Calculated mean nearest-neighbour distance and effective electron mass of crystals that contain titanium

For 12 crystals that contain titanium, the mean nearest-neighbour distance and effective electron mass were calculated with vdW-DF-cx in SIESTA and are given in the table.

| crystal | structure | mean nearest-neighbour distance (Å) | electron mass (mₑ) |
|---|---|---|---|
| TiCl4 | P2/c | 2.256 | 3.8 |
| Hf3TiO8 | I-42m | 1.979 | 2.9 |
| LiTiAlPd | F-43m | 2.654 | 1.9 |
| TiBN2Cl | I-4m2 | 1.759 | 1.6 |
| TiO2 | P6_222 | 1.807 | 1.2 |
| Li4ZrTiO6 | C2 | 2.022 | 1.0 |
| BaTiO3 | R3m | 2.072 | 0.9 |
| BaTiO3 | P4mm | 2.101 | 0.6 |
| BaSrTi2O6 | Pmm2 | 2.094 | 0.6 |
| TiO2 | I4_1/amd | 1.936 | 0.6 |
| TiSiC2 | P-4m2 | 1.955 | 0.5 |
| ZrTi3N4Cl4 | Cmm2 | 2.164 | 0.4 |

The values of effective electron mass span from 3.8 mₑ for TiCl4 down to 0.4 mₑ for ZrTi3N4Cl4. The effective electron mass and the mean nearest-neighbour distance appear unrelated across these crystals.

The calculations say nothing about whether each crystal can actually be made. Several of them are hypothetical.